**Tin-doped crystals and their calculated maximum gap near the Fermi level and substitution energy**

Each of the 7 tin-doped crystals in the table was calculated with r2SCAN in GPAW, and the rows give the resulting maximum gap near the Fermi level and substitution energy.

| crystal | crystal structure | defect | max. gap near the Fermi level (eV) | substitution energy (eV) |
|---|---|---|---|---|
| Mg2Ge | antifluorite | Sn-doped, cell of 48 atoms | 0.37 | 0.40 |
| Al2GaInSb4 | Amm2 | Sn-doped, cell of 32 atoms | 0.30 | 1.01 |
| AlInAs2 | P-4m2 | Sn-doped, cell of 32 atoms | 0.86 | 1.93 |
| GaAlAs2 | P3m1 | Sn-doped, cell of 36 atoms | 0.89 | 1.98 |
| Al7As5P2 | R3m | Sn-doped, cell of 42 atoms | 1.43 | 2.20 |
| ScAl3C3 | P6_3/mmc | Sn-doped, cell of 42 atoms | 0.41 | 2.80 |
| NaH | rock salt | Sn-doped, cell of 32 atoms | 2.00 | 3.68 |

The maximum gap near the Fermi level and the substitution energy move mostly in the same direction: a larger maximum gap near the Fermi level usually goes with a higher substitution energy. The tendency does not hold for Sn-doped GaAlAs2 compared with Sn-doped ScAl3C3. With 0.89 eV its maximum gap near the Fermi level is larger than the 0.41 eV of Sn-doped ScAl3C3, while its substitution energy of 1.98 eV is lower than 2.80 eV.

The defects are neutral, and their energies are for atoms exchanged with the pure elements.